# Crystals of space group P4/nmm that contain germanium: calculated density of states near the Fermi level, lattice parameter a and degree of spin polarisation near the Fermi level

For 8 crystals of space group P4/nmm that contain germanium, the following table gives the density of states near the Fermi level, lattice parameter a and degree of spin polarisation near the Fermi level. These values come from calculations with PBEsol, carried out in the unnamed plane-wave code.

```
crystal	DOS within 0.2 eV of the Fermi level (states/eV per atom)	a (Å)	degree of spin polarisation (%)
LaMnGe	0.8	4.0572	70.63
ThCo2Ge2	0.9	4.0780	7.29
MnInGe	0.6	4.0475	10.49
MnZnGe	0.6	3.7633	15.41
NiRuGe	1.2	3.5490	21.26
MnAlGe	0.6	3.8480	45.94
NbNiGe2	0.6	3.6521	5.28
MgMnGe	0.6	3.8283	16.41
```

Knowing the density of states near the Fermi level of a crystal in this table tells us little about its degree of spin polarisation near the Fermi level, since the two are not related in any evident way. The degree of spin polarisation near the Fermi level ranges from 5.28 % for NbNiGe2 up to 70.63 % for LaMnGe, so these two crystals mark the lowest and the highest degree of spin polarisation near the Fermi level in the table.